## Computed volume per atom and maximum atomic spin moment for a set of crystals that contain thorium

Listed below are 10 crystals that contain thorium together with their volume per atom and maximum atomic spin moment. Each value comes from a calculation with PBEsol in the unnamed plane-wave code.

| crystal | volume per atom (Å³) | max. spin moment of an atom (μB) |
|---|---|---|
| ThFeB4 (Cmmm) | 10.2 | 0.3 |
| ThCo3 (R-3m) | 14.1 | 0.6 |
| ThCo2Sn2 (P4/nmm) | 19.0 | 0.7 |
| ThCoAu (P6_3/mmc) | 20.4 | 0.9 |
| ThCo5 (P6/mmm) | 13.5 | 1.4 |
| Th2MnN3 (Immm) | 13.9 | 1.4 |
| ThMn2Si2 (I4/mmm) | 16.0 | 1.7 |
| ThFe3 (R-3m) | 15.1 | 2.2 |
| ThCr2Ge2 (I4/mmm) | 17.8 | 2.3 |
| Th2GdFe9 (R3m) | 14.8 | 6.7 |

In this table, the volume per atom and the maximum atomic spin moment show no clear relation to each other. The volume per atom ranges from 10.2 Å³ for ThFeB4 to 20.4 Å³ for ThCoAu.